The change in volume per atom, density of states near the Fermi level and distance to the site's neighbours shown here for 9 zirconium-doped crystals were not measured but calculated, with PBEsol as implemented in the unnamed code.

| crystal | crystal structure | defect | change in volume (%) | DOS within 0.4 eV of the Fermi level (states/eV per atom) | mean distance to neighbours (Å) |
|---|---|---|---|---|---|
| KBi2 | I4_1/amd | Zr-doped, +3.6% biaxial strain in the (001) plane, cell of 24 atoms | −3.9 | 0.5 | 3.935 |
| Mo | bcc | Zr-doped, cell of 32 atoms | 1.0 | 0.6 | 2.770 |
| Ti | hcp | Zr-doped, cell of 36 atoms | 1.0 | 1.2 | 2.927 |
| MoN | P6_3mc | Zr-doped, cell of 32 atoms | 1.1 | 0.4 | 2.222 |
| Ti3Pd5 | P4/mmm | Zr-doped, cell of 32 atoms | 1.2 | 0.7 | 2.947 |
| TiS | NiAs type | Zr-doped, cell of 36 atoms | 1.3 | 0.6 | 2.518 |
| W2B | I4/mcm | Zr-doped, cell of 24 atoms | 1.5 | 0.5 | 2.796 |
| CoPtO2 | R-3m | Zr-doped, cell of 28 atoms | 2.3 | 0.4 | 2.055 |
| Li5TiAs2N | P4/mmm | Zr-doped, cell of 36 atoms | 3.1 | 0.2 | 2.124 |

Of the crystals in the table, Zr-doped Ti had the highest density of states near the Fermi level, at 1.2 states/eV per atom, and Zr-doped Li5TiAs2N the lowest, at 0.2 states/eV per atom. On the whole, the distance to the site's neighbours increased with the density of states near the Fermi level, so that crystals with a higher density of states near the Fermi level mostly had a larger distance to the site's neighbours. This did not hold for Zr-doped Mo and Zr-doped KBi2. The density of states near the Fermi level of Zr-doped Mo, 0.6 states/eV per atom, exceeded that of Zr-doped KBi2, 0.5 states/eV per atom, but the distance to the site's neighbours of Zr-doped Mo was smaller, at 2.770 Å against 3.935 Å.